Listed below are 8 crystals of space group I4/mmm together with their effective hole mass, minimum direct gap and volume per atom, as obtained from calculations with PBE in VASP.

```
crystal    hole mass (mₑ)  minimum direct gap (eV)  volume per atom (Å³)
RbAgSe                1.1                      1.8                  42.4
Pb5Te4S               0.1                      0.5                  33.9
Pb3Te2S               0.2                      0.4                  32.8
Pb3SeS2               0.1                      0.4                  28.1
Mg2Pb3Se5             0.2                      0.7                  26.9
ZnPb2S3               0.5                      1.0                  24.9
Ba4CaO5               1.1                      2.2                  20.8
Mg5Cd2O7              0.7                      2.3                  11.0
```

The effective hole mass and the minimum direct gap show a broad tendency to go together. Crystals with a larger effective hole mass mostly also have a larger minimum direct gap. The trend does not hold for all pairs. The effective hole mass of RbAgSe is larger than that of Mg5Cd2O7 (1.1 mₑ against 0.7 mₑ), but its minimum direct gap is smaller (1.8 eV against 2.3 eV). A comparison of group means shows that the 5 crystals that contain lead average 0.6 eV in minimum direct gap, and the others 2.1 eV. It is usual for PBE to give slightly larger volumes than measurement, and therefore slightly lower densities.